For 11 point defects in crystals that contain zirconium, the distance to the site's neighbours, substitution energy and change in volume per atom below were computed with SevenNet-l3i5 using SevenNet.

```
crystal	crystal structure	defect	mean distance to neighbours (Å)	substitution energy (eV)	change in volume (%)
SrZrB4C4	P4/m	Ba-doped, cell of 40 atoms	2.9620	1.05	2.2
ZrZnP	P-62m	As-doped, cell of 27 atoms	2.8125	0.40	1.3
ZrHf3O8	P2/m	Cl-doped, cell of 24 atoms	2.5473	3.91	4.4
Zr3HfN4	C2/m	Se-doped, cell of 32 atoms	2.5210	3.37	3.8
ZrSiS	Cmme	O-doped, +1.6% biaxial strain in the (110) plane, cell of 24 atoms	2.5208	-1.07	-1.6
Zr2AlC	P6_3/mmc	N-doped, cell of 32 atoms	2.2832	-1.78	-0.7
YZrN2	R-3m	Ti-doped, cell of 28 atoms	2.2805	0.58	-1.3
Ba3ZrTi2O9	Cmm2	F-doped, cell of 30 atoms	2.2281	-0.70	0.9
Zr3TiO8	I-42m	Bi-doped, cell of 24 atoms	2.2269	7.34	3.0
ZrHfGe2O8	P422	Nb-doped, cell of 48 atoms	2.1707	2.87	-0.8
ZrNbO4	P-4m2	F-doped, cell of 24 atoms	2.1460	0.23	0.7
```

Where the substitution energy is higher, the change in volume per atom tends to be larger too. Compare Ti-doped YZrN2 and F-doped Ba3ZrTi2O9: the substitution energy is 0.58 eV against -0.70 eV, so higher for Ti-doped YZrN2, but the change in volume per atom of Ti-doped YZrN2, -1.3 %, is smaller than the 0.9 % of F-doped Ba3ZrTi2O9. The 3 crystals that contain hafnium average 2.5 % in change in volume per atom, the others 0.6 %. The change in volume per atom ranges from -1.6 % for O-doped ZrSiS to 4.4 % for Cl-doped ZrHf3O8.

The energies given are those of neutral defects, taking atoms from or giving them to the pure elements.